Table of work function and maximum atomic spin moment: films that contain cobalt

PW91 calculations in GPAW 26.7.0 gave the work function and maximum atomic spin moment listed here for 7 films that contain cobalt. The crystal structures were relaxed beforehand with PBEsol.

| crystal | crystal structure | film | work function (eV) | max. spin moment of an atom (μB) |
|---|---|---|---|---|
| FeCo(010) | Cmmm | 6.0 Å | 3.9 | 2.69 |
| FeCoB(110) | Fmmm | 7.1 Å | 4.5 | 2.63 |
| FeCoB2(010) | Pmc2_1 | 3.9 Å | 4.5 | 2.25 |
| Co2CuAg(010) | Cm | 7.7 Å | 4.3 | 1.79 |
| Al2CoCu(110) | P4/mmm | 8.0 Å | 4.7 | 0.27 |
| CoCu(11-20) | WC type | 7.4 Å | 4.5 | 1.78 |
| CoIrRu(0001) | – | 13 Å, Co at the surface | 4.9 | 1.77 |

At the extremes of work function stand CoIrRu(0001) with 4.9 eV and FeCo(010) with 3.9 eV. The work function mostly falls as the maximum atomic spin moment rises: a larger maximum atomic spin moment tends to come with a smaller work function. The trend fails for FeCoB(110) against Co2CuAg(010). With the larger maximum atomic spin moment (2.63 μB against 1.79 μB), FeCoB(110) has the larger work function (4.5 eV against 4.3 eV). Mean work function: 4.3 eV for the 3 crystals that contain iron, 4.6 eV for the rest.